### Minimum direct gaps of selected crystals of space group P-3m1

The table lists the minimum direct gaps of 11 crystals of space group P-3m1, calculated with LDA in FLEUR MaX-R8.1. The crystal structures had previously been relaxed with rVV10. Unlike the other columns, the mean atomic mass comes directly from the formula.

| crystal | minimum direct gap (eV) | mean atomic mass (u) |
|---|---|---|
| CdGe2Br6 | 2.04 | 81.9 |
| HgGe2Br6 | 1.69 | 91.7 |
| GeSnO4 | 1.42 | 42.6 |
| WTeSe | 1.17 | 130.1 |
| WMoSe4 | 1.16 | 99.3 |
| MoTeSe | 1.12 | 100.8 |
| Sc4GeTe7 | 0.99 | 95.5 |
| Sc2Ge2Te5 | 0.85 | 97.0 |
| Y2Ge2Te5 | 0.85 | 106.8 |
| GeBi4Te7 | 0.37 | 150.1 |
| Ge2Sb2Te5 | 0.33 | 114.1 |

The minimum direct gap tends to fall as the mean atomic mass rises. The tendency does not hold for WTeSe and Sc2Ge2Te5. Although WTeSe has the higher mean atomic mass of the two (130.1 u, 97.0 u), its minimum direct gap of 1.17 eV is larger than the 0.85 eV of Sc2Ge2Te5. The largest minimum direct gap belongs to CdGe2Br6 (2.04 eV) and the smallest to Ge2Sb2Te5 (0.33 eV).